For 11 crystals of space group P321, the volume per atom, density and band gap were computed with PBEsol using GPAW, and the results are given in the table. Values of the mean atomic mass come from the chemical formula alone and are not outputs of the calculations.

| crystal | volume per atom (Å³) | density (g/cm³) | mean atomic mass (u) | band gap (eV) |
|---|---|---|---|---|
| W2Mo4Si3C3 | 12.33 | 9.78 | 72.65 | 0.000 |
| InF3 | 17.67 | 4.04 | 42.95 | 3.850 |
| HfGeO4 | 21.43 | 4.07 | 52.52 | 3.678 |
| SnSiO4 | 19.67 | 2.97 | 35.13 | 2.264 |
| TiGeO4 | 19.43 | 2.63 | 30.75 | 3.580 |
| TaNbN2 | 11.21 | 11.18 | 75.47 | 0.000 |
| TaNbC2 | 11.90 | 10.39 | 74.47 | 0.000 |
| TaNbCN | 11.57 | 10.76 | 74.97 | 0.000 |
| TiSiO4 | 18.98 | 2.04 | 23.32 | 3.612 |
| NbAl10W | 15.61 | 4.85 | 45.55 | 0.000 |
| Cs3Sb2Cl9 | 32.29 | 3.53 | 68.66 | 2.151 |

Across the table, the density is usually lower where the band gap is larger. Against this tendency, the density of InF3 is higher than that of TiGeO4, 4.04 g/cm³ as opposed to 2.63 g/cm³, even though InF3 has the larger band gap of the two (3.850 eV as opposed to 3.580 eV). In the case of HfGeO4 and SnSiO4, too, the expected relation does not hold. The band gap of HfGeO4 is larger (3.678 eV versus 2.264 eV for SnSiO4), but the density of HfGeO4 is higher (4.07 g/cm³ versus 2.97 g/cm³).